This table lists the gap between filled and empty levels and maximum atomic spin moment of 6 point defects in crystals that contain oxygen, as calculated with TPSSh in VASP. r2SCAN was used beforehand to relax the crystal structures.

| crystal | crystal structure | defect | gap between filled and empty levels (eV) | max. spin moment of an atom (μB) |
|---|---|---|---|---|
| ZrO2 | P4_2/nmc | W-doped, cell of 24 atoms | 1.866 | 1.5 |
| La2MgMnO6 | R-3 | Cu-doped, cell of 40 atoms | 0.000 | 2.8 |
| V2O5 | Pmmn | Ge-doped, cell of 28 atoms | 2.268 | 0.7 |
| SrTiO3 | I4/mcm | Lu-doped, cell of 40 atoms | 0.000 | 0.1 |
| CaV2O6 | C2/m | Sn-doped, cell of 27 atoms | 1.896 | 0.7 |
| MgMoO4 | P2/c | 12.5% P | 0.763 | 0.8 |

Across the table, knowing the gap between filled and empty levels of a crystal says little about its maximum atomic spin moment.